**Shear modulus, maximum zone-centre phonon frequency without LO shift and density of states near the Fermi level of crystals of space group I-4m2**

The entries in the table are the shear modulus, maximum zone-centre phonon frequency without LO shift and density of states near the Fermi level of 6 crystals of space group I-4m2, computed with PBE in VASP.

<table>
<tr><th>crystal</th><th>shear modulus (GPa)</th><th>max. phonon at Γ, no LO shift (cm⁻¹)</th><th>DOS within 0.2 eV of the Fermi level (states/eV per atom)</th></tr>
<tr><td>TiWO4</td><td>92.9</td><td>621</td><td>0.3</td></tr>
<tr><td>HfPtRuSi2</td><td>86.5</td><td>558</td><td>0.4</td></tr>
<tr><td>ZrPtRuSi2</td><td>92.8</td><td>533</td><td>0.4</td></tr>
<tr><td>ZrFePdSi2</td><td>88.7</td><td>506</td><td>0.5</td></tr>
<tr><td>SiGe</td><td>55.3</td><td>460</td><td>0.4</td></tr>
<tr><td>NbAl2Ni</td><td>47.1</td><td>360</td><td>0.9</td></tr>
</table>

Of the crystals listed, TiWO4 has the highest shear modulus, 92.9 GPa, and NbAl2Ni the lowest, 47.1 GPa. As a rule, though not always, a crystal with a higher maximum zone-centre phonon frequency without LO shift also has a higher shear modulus. An exception is found in HfPtRuSi2 and ZrPtRuSi2, where the crystal with the higher maximum zone-centre phonon frequency without LO shift, HfPtRuSi2 (558 cm⁻¹ against 533 cm⁻¹), has the lower shear modulus, 86.5 GPa against 92.8 GPa.